## Table of shear modulus and bulk modulus for crystals that contain aluminium

Calculated shear modulus and bulk modulus are given here for 14 crystals that contain aluminium. The method is EAM, and the program is LAMMPS. The mean atomic mass is not a calculated result. It follows from the formula.

| crystal | shear modulus (GPa) | bulk modulus (GPa) | mean atomic mass (u) |
|---|---|---|---|
| Al5CoPt (Cm) | 44 | 107.0 | 55.56 |
| Al7Co (Cmmm) | 36 | 86.5 | 30.98 |
| AlNi (P4/mmm) | 68 | 161.5 | 42.84 |
| AlFeCo2 (Heusler) | 65 | 173.4 | 50.17 |
| Al8CoNi3 (Pm-3m) | 34 | 106.3 | 37.57 |
| Al12Cu3Pt (Im-3m) | 42 | 91.4 | 44.34 |
| Al2CoNi (I4/mmm) | 90 | 156.6 | 42.90 |
| TiAlAg (P3m1) | 23 | 85.5 | 60.91 |
| Al3Ag (I4/mmm) | 27 | 96.3 | 47.20 |
| AlCu5 (P2/m) | 53 | 145.7 | 57.45 |
| Al8CoNi7 (Pmmm) | 72 | 162.3 | 42.85 |
| AlMo3 (Immm) | 78 | 168.1 | 78.71 |
| Zr2TiAl (P4/mmm) | 22 | 87.4 | 64.32 |
| AlPt3 (Cu3Au type) | 61 | 245.2 | 153.06 |

At 245.2 GPa, AlPt3 has the highest bulk modulus in the table. At the other end stands TiAlAg, with 85.5 GPa. The shear modulus and the bulk modulus tend to rise together in this table. The tendency fails for Al2CoNi and AlPt3. The shear modulus is 90 GPa for Al2CoNi and 61 GPa for AlPt3. The bulk modulus is 156.6 GPa for Al2CoNi and 245.2 GPa for AlPt3, so that of Al2CoNi is lower.